# Calculated maximum atomic spin moment and gap between filled and empty levels for point defects in crystals that contain nitrogen

The maximum atomic spin moment and gap between filled and empty levels of 15 point defects in crystals that contain nitrogen were calculated with PBE+D3(BJ), using CP2K 2026.2, and are collected in the table. Structural relaxation preceded the calculations and was carried out with PBE.

| crystal | crystal structure | defect | max. spin moment of an atom (μB) | gap between filled and empty levels (eV) |
|---|---|---|---|---|
| NaH2N | Fddd | C-doped, cell of 32 atoms | 0.902 | 1.43 |
| Ge3N4 | P6_3/m | C-doped, cell of 28 atoms | 0.878 | 0.81 |
| Ga3AlN4 | P-43m | Ga vacancy, cell of 31 atoms | 0.694 | 0.44 |
| AlIn3N4 | Pm | In vacancy (site 2 of 3), cell of 31 atoms | 0.752 | 0.22 |
| AlN | – | Al vacancy, sheet, cell of 31 atoms | 0.942 | 0.14 |
| ZnSiN2 | Pna2_1 | Bi-doped, cell of 32 atoms | 0.265 | 0.10 |
| Si2N2O | Cmc2_1 | B-doped, cell of 30 atoms | 0.329 | 0.04 |
| SiGe5N8 | Pm | N vacancy (site 1 of 8), cell of 27 atoms | 0.319 | 0.04 |
| Na3BN2 | P2_1/c | Si-doped, cell of 24 atoms | 0.552 | 0.00 |
| Si2GeN4 | Pm | Si vacancy (site 4 of 4), cell of 27 atoms | 0.000 | 0.00 |
| GaN | wurtzite | Ga interstitial, cell of 37 atoms | 0.285 | 0.00 |
| AlGa2N3 | P6_3mc | Pb-doped, cell of 36 atoms | 0.252 | 0.00 |
| Al3NO3 | R-3m | C-doped, cell of 28 atoms | 0.734 | 0.00 |
| Si3Ge3N8 | C2 | B-doped, cell of 28 atoms | 0.117 | 0.00 |
| Al2GaN3 | Cmc2_1 | N-on-Al antisite (site 2 of 2), cell of 24 atoms | 0.000 | 0.00 |

Crystals with a larger maximum atomic spin moment tend to have a larger gap between filled and empty levels. Comparing C-doped Al3NO3 with Bi-doped ZnSiN2 gives a counterexample. The maximum atomic spin moment of C-doped Al3NO3 (0.734 μB) exceeds that of Bi-doped ZnSiN2 (0.265 μB), while the gap between filled and empty levels of C-doped Al3NO3 (0.00 eV) is smaller than that of Bi-doped ZnSiN2 (0.10 eV). For the 5 crystals that contain silicon, the maximum atomic spin moment averages 0.206 μB. The other crystals average 0.599 μB.